# Calculated volume per atom, elastic constant C33 and entropy at 298 K of crystals of space group P-3m1

The table below gives calculated values of the volume per atom, elastic constant C33 and entropy at 298 K for 8 crystals of space group P-3m1. All calculations used PET-OMAD-S as implemented in UPET.

| crystal | volume per atom (Å³) | C33 (GPa) | entropy at 298 K (J/(K·mol of atoms)) |
|---|---|---|---|
| HfTaC2 | 12.134 | 586.34 | 22.03 |
| CuPdSb2 | 19.537 | 156.35 | 41.45 |
| IrRu | 13.661 | 642.02 | 30.53 |
| BaMg2Sb2 | 31.593 | 61.92 | 39.72 |
| Mg3Sb2 | 25.700 | 75.14 | 37.16 |
| Cd3TeSe2 | 23.848 | 86.53 | 47.87 |
| SrZn2P2 | 19.879 | 121.06 | 31.75 |
| Al3Pt2 | 15.860 | 285.26 | 29.51 |

There is a clear tendency for the volume per atom to be smaller in crystals whose elastic constant C33 is higher. Exceptions do occur. IrRu has a higher elastic constant C33 than HfTaC2 (642.02 GPa against 586.34 GPa), yet its volume per atom is larger (13.661 Å³ against 12.134 Å³). For the 3 entries that contain antimony, the mean volume per atom is 25.610 Å³, against 17.076 Å³ for the others. Among the crystals listed, the largest volume per atom is found for BaMg2Sb2, at 31.593 Å³, while HfTaC2 has the smallest, at 12.134 Å³.